### Table of surface energy and work function for films with (111) faces

Each row is one of 10 films with (111) faces. The columns hold surface energy and work function. The values come from PBE calculations run in GPAW 26.7.0.

| crystal | crystal structure | film | surface energy (J/m²) | work function (eV) |
|---|---|---|---|---|
| Al2Pd(111) | antifluorite | 13.7 Å | 1.11 | 4.2 |
| Cu(111) | fcc | 6.3 Å | 1.34 | 4.7 |
| LuH2(111) | fluorite | 14.5 Å | 0.86 | 3.0 |
| Rh(111) | fcc | 10.9 Å | 2.00 | 5.1 |
| Cu3Au(111) | Cu3Au type | 11.0 Å | 1.10 | 4.9 |
| Ag3Pd(111) | Cu3Au type | 9.4 Å | 0.87 | 4.6 |
| Al3Ni(111) | Cu3Au type | 8.9 Å | 0.66 | 4.1 |
| CoPd3(111) | Cu3Au type | 6.7 Å | 1.37 | 5.0 |
| CoSi2(111) | fluorite | 9.3 Å | 1.49 | 5.2 |
| Al3Ag(111) | Cu3Au type | 4.7 Å | 0.68 | 4.3 |

Crystals with a higher surface energy mostly have a larger work function as well. Al2Pd(111) and Ag3Pd(111) run against this tendency. The surface energy of Al2Pd(111) is higher, at 1.11 J/m² against 0.87 J/m². Yet its work function is smaller, at 4.2 eV against 4.6 eV. The work function ranges from 3.0 eV for LuH2(111) to 5.2 eV for CoSi2(111).